For 10 crystals that contain carbon I calculated the minimum direct gaps with r2SCAN, using VASP, and collected the results below. The crystal structures were relaxed with PBEsol beforehand. The mean atomic mass is simply taken from each formula and isn't part of the calculated results.

```json
[
  {"crystal": "HfSi3C4", "structure": "P3m1", "mean atomic mass (u)": 38.85, "minimum direct gap (eV)": 1.224},
  {"crystal": "LiC", "structure": "Immm", "mean atomic mass (u)": 9.48, "minimum direct gap (eV)": 3.868},
  {"crystal": "Ga4C3", "structure": "R-3m", "mean atomic mass (u)": 44.99, "minimum direct gap (eV)": 1.491},
  {"crystal": "NaC", "structure": "I4_1/acd", "mean atomic mass (u)": 17.50, "minimum direct gap (eV)": 3.796},
  {"crystal": "Sn2PbC3", "structure": "P3m1", "mean atomic mass (u)": 80.11, "minimum direct gap (eV)": 0.203},
  {"crystal": "Li2CO3", "structure": "C2/c", "mean atomic mass (u)": 12.31, "minimum direct gap (eV)": 5.835},
  {"crystal": "Ca4CI4", "structure": "I4/mmm", "mean atomic mass (u)": 75.55, "minimum direct gap (eV)": 0.402},
  {"crystal": "CaSbCN", "structure": "R3m", "mean atomic mass (u)": 46.96, "minimum direct gap (eV)": 0.912},
  {"crystal": "SiC3", "structure": "R3m", "mean atomic mass (u)": 16.03, "minimum direct gap (eV)": 3.403},
  {"crystal": "LiAgB2C2", "structure": "P-3m1", "mean atomic mass (u)": 26.74, "minimum direct gap (eV)": 0.876}
]
```

The minimum direct gap runs from 0.203 eV for Sn2PbC3 up to 5.835 eV for Li2CO3. There is a rough inverse trend. A larger minimum direct gap usually comes with a lower mean atomic mass. Ga4C3 and LiAgB2C2 go against this. Ga4C3 has the larger minimum direct gap of the two (1.491 eV against 0.876 eV), yet its mean atomic mass is higher: 44.99 u against 26.74 u. The 3 crystals that contain lithium have a mean minimum direct gap of 3.526 eV, the others one of 1.633 eV.